Computed values of work function and density of states near the Fermi level for films that contain titanium

For this report I calculated the work function and density of states near the Fermi level of 11 films that contain titanium with LDA, using GPAW 26.7.0, and the results are collected in the table.

| crystal | crystal structure | film | work function (eV) | DOS within 0.2 eV of the Fermi level (states/eV per atom) |
|---|---|---|---|---|
| ZrTiSi2(010) | P2_1/m | 5.5 Å | 4.14 | 0.542 |
| HfTi2N2O(110) | I4mm | 4.3 Å | 3.08 | 0.512 |
| TiWCN(11-20) | P3m1 | 8.6 Å | 4.44 | 0.670 |
| Ti2InAg(110) | P4mm | 4.6 Å | 4.57 | 1.468 |
| HfTiSi2(010) | P2_1/m | 3.7 Å | 4.39 | 0.745 |
| TiWO4(100) | I-4m2 | 3.9 Å | 4.26 | 0.505 |
| ZrTiN2(110) | P4/mmm | 6.6 Å | 2.72 | 0.441 |
| Ti2Ag(001) | I4/mmm | 6.0 Å | 4.35 | 2.103 |
| Ti2Ta3NbSi6(100) | – | 10 Å, Nb at the surface | 4.33 | 0.662 |
| ZrTi2Ta3Si6(100) | – | 10 Å, Zr at the surface | 4.11 | 0.577 |
| TiCoNi2Si2(010) | Pmc2_1 | 20.5 Å | 4.30 | 0.789 |

I found the highest density of states near the Fermi level for Ti2Ag(001), at 2.103 states/eV per atom, while the lowest belongs to ZrTiN2(110), at 0.441 states/eV per atom. When I compared the work function with the density of states near the Fermi level, a larger work function was most of the time linked to a higher density of states near the Fermi level. An example that breaks the pattern is TiWCN(11-20) compared with Ti2Ag(001). Its work function (4.44 eV) is larger than that of Ti2Ag(001) (4.35 eV), and still its density of states near the Fermi level (0.670 states/eV per atom) is lower than the 2.103 states/eV per atom of Ti2Ag(001). The work function is almost equal for Ti2Ag(001) (4.35 eV) and Ti2Ta3NbSi6(100) (4.33 eV). Their density of states near the Fermi level, however, differs clearly: 2.103 states/eV per atom for Ti2Ag(001) and 0.662 states/eV per atom for Ti2Ta3NbSi6(100).